**Table of formation energies for crystals of space group R3m that contain silver**

This table covers 9 crystals of space group R3m that contain silver. It gives their formation energies, calculated with PET-OMAD-S. The program was UPET. Mean atomic mass comes from the chemical formula alone, not from the calculations.

```
crystal   formation energy (eV/atom)  mean atomic mass (u)
AlAgAu                         -0.16                   111
Li2Ag                          -0.09                    41
AgAuSn                          0.05                   141
ZrAgTeSe                       -0.61                   101
NaAgBrCl                       -1.06                    62
AgPtIr3                         0.15                   176
In3AgAu2                       -0.16                   141
InAgAu                         -0.01                   140
InAgSeS                        -0.35                    83
```

In most cases a higher formation energy goes with a higher mean atomic mass. This is a tendency, not a law. An exception: Li2Ag has a higher formation energy than ZrAgTeSe (-0.09 eV/atom against -0.61 eV/atom). Its mean atomic mass is lower all the same (41 u against 101 u). Crystals that contain gold: 4 entries, mean formation energy -0.07 eV/atom. All others: mean formation energy -0.39 eV/atom.